**Results for crystals of space group C2/m, density, formation energy and volume per atom**

For 13 crystals of space group C2/m, density, formation energy and volume per atom were computed with PBEsol, using Quantum ESPRESSO, and are collected below.

\begin{tabular}{lrrr}
\hline
crystal & density (g/cm³) & formation energy (eV/atom) & volume per atom (Å³) \\
\hline
CaC2 & 2.27 & 0.067 & 15.613 \\
In2Ni3Sb2 & 8.73 & -0.186 & 17.640 \\
Ta5NbRu6 & 14.31 & -0.283 & 15.506 \\
InAgO & 7.36 & -0.413 & 17.945 \\
WP2 & 9.44 & -0.481 & 14.416 \\
KCu3S2 & 4.75 & -0.499 & 17.109 \\
Sr2CaMgCu4As4 & 5.58 & -0.687 & 19.670 \\
ScInCu2O4 & 5.56 & -1.782 & 13.089 \\
Na2MoO3 & 4.71 & -1.820 & 11.150 \\
Zr7HfN8 & 8.22 & -1.972 & 11.736 \\
V2MnO6 & 3.63 & -2.225 & 12.865 \\
Na3Ti2CoO6 & 4.26 & -2.250 & 10.390 \\
Ca4CoNiO6 & 4.34 & -2.339 & 11.920 \\
\hline
\end{tabular}

Range of formation energy: from -2.339 eV/atom for Ca4CoNiO6 up to 0.067 eV/atom for CaC2. As a rule, though with exceptions, the formation energy is higher in crystals whose volume per atom is larger.

Not every pair follows the tendency. The volume per atom of Sr2CaMgCu4As4 is larger than that of CaC2 (19.670 Å³ versus 15.613 Å³), while its formation energy of -0.687 eV/atom is lower than the 0.067 eV/atom of CaC2. A further pair goes against the trend as well. Compared with Ta5NbRu6, KCu3S2 has the larger volume per atom, 17.109 Å³ against 15.506 Å³, but its formation energy, at -0.499 eV/atom, is lower than the -0.283 eV/atom of Ta5NbRu6. The 6 crystals that contain oxygen have a mean formation energy of -1.805 eV/atom, against -0.577 eV/atom for the rest.

Whether every crystal listed here can actually be made is not settled by calculations like these, and some are known only on paper.